Table of maximum atomic spin moment and maximum gap near the Fermi level, point defects in crystals that contain chlorine

Below are maximum atomic spin moment and maximum gap near the Fermi level of 12 point defects in crystals that contain chlorine. The values come from HSE06 calculations run in VASP. Geometry came from a prior PBEsol relaxation.

\begin{tabular}{lrrrr}
\hline
crystal & crystal structure & defect & max. spin moment of an atom (μB) & max. gap near the Fermi level (eV) \\
\hline
RbCl & rock salt & Cl vacancy, cell of 31 atoms & 0.01 & 4.91 \\
Cs2SnI3Cl3 & R3m & Cs vacancy (site 1 of 2), cell of 35 atoms & 0.07 & 1.45 \\
Li3Ag3BrCl5 & P3m1 & Ag vacancy (site 2 of 3), cell of 35 atoms & 0.08 & 2.88 \\
SrLa2P2Cl2 & Cc & La vacancy (site 2 of 2), cell of 27 atoms & 0.11 & 1.07 \\
Na6ICl5 & Cmmm & Na vacancy (site 1 of 4), cell of 23 atoms & 0.25 & 5.20 \\
PbCl2 & – & 4.17\% Te, sheet & 0.41 & 2.43 \\
CsCl & rock salt & Te-doped, cell of 32 atoms & 0.47 & 3.03 \\
RbKTiCl6 & F-43m & Rb interstitial, cell of 37 atoms & 0.48 & 2.48 \\
Li5AgCl6 & P-3m1 & Se-doped, cell of 48 atoms & 0.50 & 3.66 \\
Cs2PtCl6 & Fm-3m & Pt vacancy, cell of 35 atoms & 0.64 & 2.37 \\
RbNiCl3 & P6\_3/mmc & Li-doped, cell of 30 atoms & 1.57 & 3.34 \\
CrH12IN4Cl2 & C2/m & I-on-Cl antisite, cell of 40 atoms & 2.95 & 3.64 \\
\hline
\end{tabular}

Within these crystals, maximum atomic spin moment says little about maximum gap near the Fermi level. Maximum atomic spin moment is largest for the I-on-Cl antisite in CrH12IN4Cl2, at 2.95 μB, and smallest for the Cl vacancy in RbCl, at 0.01 μB.